Using SevenNet 0.13.0, the mean nearest-neighbour distance, maximum zone-centre phonon frequency without LO shift and minimum optical phonon frequency were calculated at the SevenNet-0 level for 17 crystals that contain manganese, and the values are summarised in the following table.

\begin{tabular}{lrrr}
\hline
crystal & mean nearest-neighbour distance (Å) & max. phonon at Γ, no LO shift (cm⁻¹) & min. optical phonon at Γ (cm⁻¹) \\
\hline
Mn2HgTe2Se (P3m1) & 2.6847 & 186.32 & 21.62 \\
MnInAsSe (R3m) & 2.6070 & 199.97 & 47.66 \\
Mn2FeIr (Heusler) & 2.5635 & 206.49 & 96.46 \\
Nb2MnCoSb2 (R3m) & 2.5698 & 229.23 & 86.82 \\
MnCuS2 (R-3m) & 2.4670 & 237.38 & 30.95 \\
MnNi5PdPt (Pmmm) & 2.5090 & 259.57 & 70.83 \\
MnCdS2 (P3m1) & 2.4649 & 276.66 & 54.18 \\
Mn3Al6NiCu2 (P2/m) & 2.5505 & 345.89 & 63.63 \\
Mn2FeSnC (P4/mmm) & 2.1043 & 476.37 & 69.30 \\
Mn6AlGaC2 (P4/mmm) & 2.0606 & 587.25 & -74.10 \\
Sr2ZrMnO6 (P4/mmm) & 2.1339 & 598.52 & -96.12 \\
Mn6GaCdC2 (P4/mmm) & 2.0924 & 605.62 & 59.89 \\
Li2V3MnO8 (R3m) & 1.9773 & 613.82 & -175.43 \\
Mn6SiSnC2 (P4/mmm) & 2.0510 & 623.71 & -115.30 \\
Mn6GeSnC2 (P4/mmm) & 2.0635 & 691.12 & 54.22 \\
NbMnC (Pnc2) & 2.0308 & 693.29 & -45.75 \\
MnZnSb2O7 (C2) & 1.9573 & 810.39 & 75.92 \\
\hline
\end{tabular}

- Mn2HgTe2Se shows the largest mean nearest-neighbour distance (2.6847 Å) and MnZnSb2O7 the smallest (1.9573 Å).
- Broadly speaking, the maximum zone-centre phonon frequency without LO shift and the mean nearest-neighbour distance move in opposite directions: where the former is higher, the latter is usually smaller.
- This tendency is not without exceptions. Mn3Al6NiCu2 has a higher maximum zone-centre phonon frequency without LO shift than MnCuS2 (345.89 cm⁻¹ against 237.38 cm⁻¹), yet its mean nearest-neighbour distance is larger (2.5505 Å against 2.4670 Å).

Where a phonon frequency appears as negative in the table, it corresponds to an imaginary frequency. Such modes imply that the structure, as given, is not stable.